# Defect formation energy and maximum shift of a host atom in a set of arsenic interstitials

Calculations with PET-MAD-S 1.6, performed in UPET 0.3.1, provide the defect formation energy and maximum shift of a host atom of the 12 arsenic interstitials tabulated below.

```
crystal      crystal structure                                                                       defect  defect formation energy (eV)  max. shift of a host atom (Å)
Nb8As3P5                    Cm                                            As interstitial, cell of 33 atoms                          3.85                          1.928
Ga6InSb5As2                R3m                                            As interstitial, cell of 43 atoms                          2.22                          1.467
Sb2As2Te5Se                 Cm                                            As interstitial, cell of 31 atoms                          1.14                          1.287
AlGa5As3P3                  Pm                                            As interstitial, cell of 25 atoms                          3.54                          1.124
Al4AsP3                     Cm                                            As interstitial, cell of 49 atoms                          3.69                          1.072
Tl3AsSe3                   R3m                                            As interstitial, cell of 29 atoms                          1.23                          1.070
Sb3As                     R-3m  As interstitial, +1.5% biaxial strain in the (0001) plane, cell of 33 atoms                          1.23                          1.050
GaInAsN                    R3m                                            As interstitial, cell of 29 atoms                          2.80                          1.024
AlGa2In2As5                R3m                                            As interstitial, cell of 31 atoms                          2.94                          1.003
GaIn2As2P                 P3m1                                            As interstitial, cell of 25 atoms                          2.48                          0.958
MoAs                  P6_3/mmc                                            As interstitial, cell of 33 atoms                          5.10                          0.785
Ga2SbAs                    R3m                                            As interstitial, cell of 29 atoms                          2.73                          0.744
```

No clear relation between defect formation energy and maximum shift of a host atom can be seen in this table. The crystals the As interstitial in Nb8As3P5 and the As interstitial in Ga2SbAs mark the two ends of the range in maximum shift of a host atom, with 1.928 Å and 0.744 Å, respectively. Defect energies here refer to neutral defects, with the pure elements as the source and sink of exchanged atoms.